**Table of density of states near the Fermi level and distance to the site's neighbours for point defects in crystals that contain zirconium**

Below are density of states near the Fermi level and distance to the site's neighbours of 12 point defects in crystals that contain zirconium. We calculated them with Quantum ESPRESSO at the PBEsol level.

```json
[
  {"crystal": "Zr2HfN3", "crystal structure": "P-3m1", "defect": "16.7% F", "DOS within 0.4 eV of the Fermi level (states/eV per atom)": 0.392, "mean distance to neighbours (Å)": 2.5529},
  {"crystal": "Zr2CN", "crystal structure": "Pm", "defect": "25% Cl", "DOS within 0.4 eV of the Fermi level (states/eV per atom)": 0.347, "mean distance to neighbours (Å)": 2.5587},
  {"crystal": "ZrCu5", "crystal structure": "F-43m", "defect": "Hf-doped, cell of 24 atoms", "DOS within 0.4 eV of the Fermi level (states/eV per atom)": 0.457, "mean distance to neighbours (Å)": 2.8339},
  {"crystal": "ZrTiN2", "crystal structure": "P-6m2", "defect": "11.1% Hf", "DOS within 0.4 eV of the Fermi level (states/eV per atom)": 0.295, "mean distance to neighbours (Å)": 2.2000},
  {"crystal": "ZrV2", "crystal structure": "cubic Laves", "defect": "Sc-doped, cell of 24 atoms", "DOS within 0.4 eV of the Fermi level (states/eV per atom)": 1.901, "mean distance to neighbours (Å)": 3.0543},
  {"crystal": "Zr2NiAs2", "crystal structure": "P6_3/mmc", "defect": "25% Sc", "DOS within 0.4 eV of the Fermi level (states/eV per atom)": 0.307, "mean distance to neighbours (Å)": 2.8278},
  {"crystal": "Zr4HfC2N3", "crystal structure": "R3m", "defect": "F-doped, cell of 30 atoms", "DOS within 0.4 eV of the Fermi level (states/eV per atom)": 0.273, "mean distance to neighbours (Å)": 2.4698},
  {"crystal": "ZrHf7N8", "crystal structure": "P-6m2", "defect": "12.5% C", "DOS within 0.4 eV of the Fermi level (states/eV per atom)": 0.238, "mean distance to neighbours (Å)": 2.2471},
  {"crystal": "ZrN", "crystal structure": "rock salt", "defect": "25% C", "DOS within 0.4 eV of the Fermi level (states/eV per atom)": 0.285, "mean distance to neighbours (Å)": 2.2902},
  {"crystal": "ZrMo2", "crystal structure": "cubic Laves", "defect": "6.25% W", "DOS within 0.4 eV of the Fermi level (states/eV per atom)": 0.617, "mean distance to neighbours (Å)": 2.6708},
  {"crystal": "Zr3CN2", "crystal structure": "C2/m", "defect": "O-doped, cell of 24 atoms", "DOS within 0.4 eV of the Fermi level (states/eV per atom)": 0.286, "mean distance to neighbours (Å)": 2.3474},
  {"crystal": "ZrTaAlC", "crystal structure": "P-6m2", "defect": "25% Hf", "DOS within 0.4 eV of the Fermi level (states/eV per atom)": 0.336, "mean distance to neighbours (Å)": 2.2327}
]
```

A larger distance to the site's neighbours mostly goes with a higher density of states near the Fermi level here. F-doped Zr4HfC2N3 breaks the pattern when set beside ZrTaAlC with 25% Hf. Its distance to the site's neighbours is larger (2.4698 Å against 2.2327 Å). Its density of states near the Fermi level, however, is lower (0.273 states/eV per atom against 0.336 states/eV per atom). Likewise, Zr2NiAs2 with 25% Sc and Zr2HfN3 with 16.7% F do not follow the tendency. The distance to the site's neighbours is larger for Zr2NiAs2 with 25% Sc (2.8278 Å) than for Zr2HfN3 with 16.7% F (2.5529 Å). The density of states near the Fermi level of Zr2NiAs2 with 25% Sc is nonetheless lower (0.307 states/eV per atom vs. 0.392 states/eV per atom). The mean distance to the site's neighbours is 2.3809 Å for the 7 crystals that contain nitrogen. It is 2.7239 Å for all other entries. The largest distance to the site's neighbours in the table belongs to Sc-doped ZrV2, at 3.0543 Å. The smallest belongs to ZrTiN2 with 11.1% Hf, at 2.2000 Å.